## Crystals that contain titanium: formation energy and volume per atom

The formation energy and volume per atom given here for 9 crystals that contain titanium are calculated values, obtained with PBEsol in VASP. The mean atomic mass is not a result of the calculations but follows from the chemical formula.

```
crystal     structure  formation energy (eV/atom)  mean atomic mass (u)  volume per atom (Å³)
TiTaO4           Pmma                     -2.8150                 48.80                 17.63
TiNb             P3m1                      0.1594                 70.39                 17.28
TiTaAl4          Amm2                     -0.3413                 56.12                 15.67
Ti2Zn5Rh       I4/mmm                     -0.2615                 65.69                 14.19
TiCu2Pt         F-43m                     -0.3734                 92.51                 13.49
Ti2AlCo2Ir       Amm2                     -0.5106                 72.13                 13.12
YTi2CuO6       Pmn2_1                     -2.8462                 34.42                 10.87
TiNb6N7          R-3m                     -1.3181                 50.24                 10.33
Ti2MoCN2        P-3m1                     -1.2198                 38.62                  9.66
```

Values of formation energy extend from -2.8462 eV/atom, calculated for YTi2CuO6, up to 0.1594 eV/atom, calculated for TiNb. Crystals with a higher mean atomic mass tend to have a higher formation energy as well. An exception is formed by TiCu2Pt and TiNb: TiCu2Pt has the higher mean atomic mass (92.51 u against 70.39 u), yet its formation energy is lower (-0.3734 eV/atom against 0.1594 eV/atom).